This brief covers 9 crystals of space group P2_1/m that contain tellurium. For each, it gives lattice parameter c and lattice parameter b. The values come from rVV10 calculations run in the unnamed code.

| crystal | c (Å) | b (Å) |
|---|---|---|
| ReWTeS3 | 13.2072 | 3.25 |
| WMoTeS3 | 13.2456 | 3.30 |
| WSnTeS3 | 12.6189 | 3.36 |
| WMoTe4 | 14.1949 | 3.56 |
| NbMoTe4 | 13.6727 | 3.58 |
| ZrMoTe4 | 14.0977 | 3.75 |
| MoTeO6 | 13.9322 | 3.81 |
| Ge2TeS | 11.6659 | 4.03 |
| ThTe3 | 10.5105 | 4.45 |

The largest lattice parameter b belongs to ThTe3, at 4.45 Å. The smallest belongs to ReWTeS3, at 3.25 Å. Knowing the lattice parameter c of a crystal here says little about its lattice parameter b. Of the crystals listed, 4 contain tungsten. On average, their lattice parameter b is 3.37 Å. For the others it is 3.92 Å.